## Computed substitution energy, maximum gap near the Fermi level, change in volume per atom and distance to the site's neighbours, point defects in crystals that contain zirconium

Given: the substitution energy, maximum gap near the Fermi level, change in volume per atom and distance to the site's neighbours of 11 point defects in crystals that contain zirconium, as calculated with PBEsol in Quantum ESPRESSO.

```
crystal    crystal structure                                                             defect  substitution energy (eV)  max. gap near the Fermi level (eV)  change in volume (%)  mean distance to neighbours (Å)
Ba2ZrTiO6               P4mm                                          F-doped, cell of 40 atoms                     -0.27                               2.416                -0.057                             2.24
Zr3Ge3N8                  R3                                         Hf-doped, cell of 28 atoms                     -0.20                               2.225                -0.164                             2.09
Sr2ZrHfO6               I4/m                                         Ca-doped, cell of 30 atoms                      0.31                               3.966                -0.898                             2.67
Zr2SN2              P6_3/mmc                                         Cl-doped, cell of 30 atoms                      0.39                               0.575                 0.967                             2.99
ZrNiSn                 I-4m2  Al-doped, −1% biaxial strain in the (001) plane, cell of 24 atoms                      1.06                               0.525                -0.204                             2.58
ZrTiO4                 I-4m2  Sc-doped, −1% biaxial strain in the (001) plane, cell of 30 atoms                      1.41                               2.679                 1.282                             2.07
Zr3HfO8                P-4m2                                          Y-doped, cell of 48 atoms                      2.28                               4.211                 0.927                             2.25
ZrO2                  P2_1/c                                          Y-doped, cell of 24 atoms                      2.39                               3.798                 2.400                             2.27
ZrHfSi2O8              I-4m2                                         Al-doped, cell of 36 atoms                      2.98                               4.673                 1.163                             1.73
ZrSi3O8                   C2                                          N-doped, cell of 24 atoms                      5.21                               3.643                 1.968                             1.70
Sr2ZrTiO6               I4/m                                          P-doped, cell of 40 atoms                      7.55                               0.892                 4.193                             2.40
```

As a tendency, the substitution energy is higher where the change in volume per atom is larger. Compare F-doped Ba2ZrTiO6 and Ca-doped Sr2ZrHfO6: F-doped Ba2ZrTiO6 has the larger change in volume per atom (-0.057 %, -0.898 %), but the lower substitution energy (-0.27 eV, 0.31 eV). The largest change in volume per atom belongs to P-doped Sr2ZrTiO6, at 4.193 %, and the smallest change in volume per atom to Ca-doped Sr2ZrHfO6, at -0.898 %.